### Computed volume per atom, effective electron mass and formation energy for a set of crystals of space group Cm

The table below lists the volume per atom, effective electron mass and formation energy of 10 crystals of space group Cm, all calculated with PBE in VASP. Compared with measurement, PBE generally overestimates volumes slightly, which leads to slightly low densities.

| crystal | volume per atom (Å³) | electron mass (mₑ) | formation energy (eV/atom) |
|---|---|---|---|
| Zn6CdHgSe8 | 25.19 | 0.1 | -0.6096 |
| GaInP2 | 23.56 | 0.1 | -0.2927 |
| Hg2Pb2Te3Se | 36.13 | 0.1 | -0.2634 |
| Zn3Cd5S8 | 23.72 | 0.1 | -0.6801 |
| AlGaCd3SnO8 | 13.06 | 0.2 | -1.6102 |
| Zn2Ga3InO8 | 11.64 | 0.2 | -1.6556 |
| Mg2ScGa3O8 | 11.33 | 0.3 | -2.3520 |
| HfGeSn2O8 | 13.40 | 0.3 | -2.0345 |
| YSc4Al2InN8 | 14.12 | 0.4 | -1.2594 |
| MgGe2PbN4 | 14.37 | 0.6 | -0.0125 |

At 36.13 Å³, the volume per atom of Hg2Pb2Te3Se is largest among these crystals, and at 11.33 Å³, that of Mg2ScGa3O8 is smallest. The volume per atom and the formation energy broadly rise together. Where the volume per atom is larger, the formation energy is usually higher too.

The trend does not hold for every pair. For Zn6CdHgSe8 the volume per atom is 25.19 Å³, larger than the 14.37 Å³ of MgGe2PbN4, but the formation energy of Zn6CdHgSe8 is -0.6096 eV/atom, which is lower than the -0.0125 eV/atom found for MgGe2PbN4. The 4 crystals that contain oxygen have a mean volume per atom of 12.36 Å³, while the mean for the remaining crystals is 22.85 Å³.